Calculations with r2SCAN+rVV10 in VASP were carried out for 7 sheets that contain chlorine, and the resulting ionisation energy, band gap, maximum atomic spin moment and electron affinity are tabulated below. The calculations were performed on structures previously relaxed with rev-vdW-DF2.

| crystal | form | ionisation energy (eV) | band gap (eV) | max. spin moment of an atom (μB) | electron affinity (eV) |
|---|---|---|---|---|---|
| TiCl3 | 2 layers | 5.585 | 0.3 | 0.896 | 5.26 |
| CrCl3 | 2 layers | 7.369 | 2.4 | 2.954 | 4.93 |
| MnCdCl4 | single layer | 6.975 | 3.2 | 4.535 | 3.82 |
| CrClO | 2 layers | 6.412 | 1.5 | 2.912 | 4.95 |
| Ag2ReCl6 | 2 layers | 6.722 | 1.5 | 2.455 | 5.24 |
| Ni2BrCl3 | single layer | 6.930 | 2.0 | 1.569 | 4.98 |
| VClO | single layer | 5.610 | 0.2 | 1.870 | 5.44 |

Of the crystals listed, VClO has the largest electron affinity (5.44 eV), while MnCdCl4 has the smallest electron affinity (3.82 eV). A tendency can be seen in the table: where the electron affinity is larger, the band gap is usually smaller. Exceptions do occur. For Ni2BrCl3, an electron affinity of 4.98 eV is found together with a band gap of 2.0 eV, and for CrClO, an electron affinity of 4.95 eV together with a band gap of 1.5 eV. Thus Ni2BrCl3 has the larger electron affinity, but its band gap is larger.